We use GPAW to calculate, with r2SCAN, the minimum direct gap and formation energy of 13 crystals of three elements. The table collects the results. The formula gives the mean atomic mass directly, independent of the calculations.

```
crystal,structure,minimum direct gap (eV),mean atomic mass (u),formation energy (eV/atom)
GaSnBr5,Immm,1.375,84.0,-0.828
InAgS2,R-3m,0.414,71.7,-0.550
Al2SiO5,C2/c,6.965,20.3,-3.068
K5CuSe3,P-62m,0.929,55.1,-1.014
MnSiO3,R-3,3.543,26.2,-2.428
Cd4CF4,I4/mmm,2.189,59.7,-1.389
ZnGeO2,Cmmm,1.055,42.5,-1.001
Rb2SnF6,Fm-3m,6.583,44.8,-2.975
K3ScCl6,Fm-3m,4.572,37.5,-2.311
Al4GaAs5,Cm,2.232,55.2,-0.598
HfSi3O8,C2/m,4.086,32.6,-2.902
GaAlN2,P-4m2,3.352,31.2,-1.096
Pb3Se2S,P-3m1,0.614,135.3,-0.675
```

We find the largest minimum direct gap for Al2SiO5, at 6.965 eV, and the smallest minimum direct gap for InAgS2, at 0.414 eV. The formation energy and the minimum direct gap mostly move in opposite directions in this table.

The tendency fails for Al4GaAs5 against K5CuSe3: the formation energy of Al4GaAs5 is higher (-0.598 eV/atom versus -1.014 eV/atom), and still its minimum direct gap is larger (2.232 eV versus 0.929 eV). If we take the 3 crystals that contain silicon, their minimum direct gap averages 4.865 eV. The rest average 2.332 eV.